Below are the density of states near the Fermi level and maximum shift of a host atom of 6 point defects in crystals that contain tellurium. All values come from optB88-vdW calculations run in CP2K 2026.2.

| crystal | crystal structure | defect | DOS within 0.4 eV of the Fermi level (states/eV per atom) | max. shift of a host atom (Å) |
|---|---|---|---|---|
| Zr2HfNbTe8 | C2/m | Te vacancy (site 2 of 4), cell of 23 atoms | 0.47 | 0.57 |
| GeSb2Te4 | R-3m | Te-on-Ge antisite, cell of 28 atoms | 0.50 | 0.14 |
| Ge3Bi2Te6 | R3m | Te vacancy (site 2 of 6), cell of 32 atoms | 0.36 | 0.31 |
| HfSnTe4 | Imma | Te vacancy (next to 1 Hf and 2 Sn), cell of 23 atoms | 0.48 | 0.45 |
| TaWTeS3 | P3m1 | W-on-S antisite (site 2 of 3), cell of 24 atoms | 0.41 | 0.29 |
| NbWTeSe3 | P3m1 | W vacancy, cell of 23 atoms | 0.64 | 0.32 |

Of all the crystals listed, the Te vacancy in Zr2HfNbTe8 has the largest maximum shift of a host atom at 0.57 Å, while the Te-on-Ge antisite in GeSb2Te4 has the smallest at 0.14 Å. Comparing the maximum shift of a host atom with the density of states near the Fermi level across the table shows no clear pattern.